The table lists the lattice parameter b, density, formation energy and lattice parameter c of 6 crystals of space group Cmme that contain germanium, calculated with PET-OMat-S in UPET.

```
crystal      b (Å)  density (g/cm³)  formation energy (eV/atom)  c (Å)
VMoGe4      8.3057             7.99                     -0.1281   9.35
ScGeSbTe4  11.8199             5.77                     -0.3845   8.60
ScGeBiTe4  12.1750             6.19                     -0.4221   8.58
Sc2GeTe4   11.7467             5.42                     -0.8094   8.44
ScGeSbSe4  11.0730             5.21                     -0.6395   8.08
ScGeSbS4   10.6484             3.92                     -0.7107   7.73
```

The lattice parameter c is largest for VMoGe4 (9.35 Å) and smallest for ScGeSbS4 (7.73 Å). Where the lattice parameter c is larger, the density is mostly higher as well. One exception: ScGeSbTe4 has a larger lattice parameter c than ScGeBiTe4 (8.60 Å against 8.58 Å), while its density is lower (5.77 g/cm³ against 6.19 g/cm³). The lattice parameter c increases at every step of the series ScGeSbS4 7.73 Å, ScGeSbSe4 8.08 Å, ScGeSbTe4 8.60 Å, where one element moves down a group. Mean lattice parameter c: 8.14 Å for the 3 crystals that contain antimony, 8.79 Å for the rest. Some of these crystals exist only on paper, and calculations of this kind cannot show whether all of them can be made.